This table gathers calculated band gap and in-plane Young's modulus for 9 sheets that contain sulfur. The calculations were done in the unnamed plane-wave code with r2SCAN+D3(BJ)-ATM.

| crystal | band gap (eV) | in-plane Young's modulus (N/m) |
|---|---|---|
| AlHSO | 4.07 | 158.3 |
| Al2H2S3O | 2.39 | 63.0 |
| TiTeS | 0.00 | 59.6 |
| HfTeS | 0.23 | 66.8 |
| MoTeS | 0.24 | 103.0 |
| AlHS2 | 2.41 | 86.7 |
| Al2H2SO3 | 2.10 | 174.5 |
| SnTeS | 0.00 | 32.8 |
| SnS2 | 1.97 | 76.0 |

On the whole, the in-plane Young's modulus goes up with the band gap: where the band gap is larger, the in-plane Young's modulus tends to be higher too. Not every pair fits. Al2H2S3O has a band gap of 2.39 eV and MoTeS one of 0.24 eV, so the band gap of Al2H2S3O is larger, but the in-plane Young's modulus of Al2H2S3O is lower: 63.0 N/m, compared with 103.0 N/m for MoTeS. Al2H2SO3 has the highest in-plane Young's modulus here, 174.5 N/m, while SnTeS has the lowest in-plane Young's modulus, 32.8 N/m.